Here we look at 6 crystals with the half-Heusler structure that contain arsenic. For each one, the table gives the minimum optical phonon frequency, maximum zone-centre phonon frequency without LO shift, density and lattice parameter a, calculated with PBEsol using CP2K.

```
crystal  min. optical phonon at Γ (cm⁻¹)  max. phonon at Γ, no LO shift (cm⁻¹)  density (g/cm³)  a (Å)
ZnHgAs                             70.28                                  99.5              8.5   6.44
YPtAs                             129.50                                 198.4              9.3   6.35
TiCoAs                            261.61                                 293.1              7.0   5.56
ZnAuAs                             74.93                                 110.3              9.7   6.13
CaAuAs                            103.48                                 213.7              7.5   6.51
VNiAs                             215.65                                 255.1              7.1   5.57
```

- The maximum zone-centre phonon frequency without LO shift and the density tend to move in opposite directions: where the maximum zone-centre phonon frequency without LO shift is higher, the density is mostly lower.
- YPtAs and ZnHgAs go against this. With 198.4 cm⁻¹, YPtAs has the higher maximum zone-centre phonon frequency without LO shift (for ZnHgAs it is 99.5 cm⁻¹), but the density of YPtAs, 9.3 g/cm³, is higher than that of ZnHgAs, 8.5 g/cm³.
- Of all the crystals in the table, ZnAuAs has the highest density, 9.7 g/cm³, and TiCoAs has the lowest, 7.0 g/cm³.